The table below gives electron affinity and minimum direct gap for 9 films with (100) faces that contain oxygen, all calculated with RPBE using VASP. I used structures that had already been relaxed with PBEsol.

```
crystal         crystal structure    film  electron affinity (eV)  minimum direct gap (eV)
YScO3(100)                   C2/m  11.6 Å                    1.95                    3.812
Sr2HfTiO6(100)               I4/m  11.2 Å                    2.95                    3.083
TiO2(100)                P4_2/mnm  11.5 Å                    5.40                    2.089
GeO2(100)                P4_2/mnm  11.1 Å                    6.15                    2.114
HfO2(100)                  Pca2_1   7.8 Å                    2.90                    4.169
GaInO3(100)                  C2/m  12.7 Å                    4.54                    2.018
Nb2O5(100)                   Pmmn   9.5 Å                    4.08                    2.112
ZrSiO4(100)                 I-4m2   5.6 Å                    2.43                    3.340
NbGaO4(100)                  C2/m  17.9 Å                    4.18                    3.476
```

- Where the electron affinity is larger, the minimum direct gap is usually smaller.
- GeO2(100) does not fit the trend. Compared with GaInO3(100), its electron affinity is larger (6.15 eV against 4.54 eV), while its minimum direct gap is larger (2.114 eV against 2.018 eV).
- I would not tell Sr2HfTiO6(100) and HfO2(100) apart by electron affinity (2.95 eV and 2.90 eV), but their minimum direct gap values, 3.083 eV and 4.169 eV, differ clearly.
- Of all entries, HfO2(100) has the largest minimum direct gap, at 4.169 eV, and GaInO3(100) has the smallest, at 2.018 eV.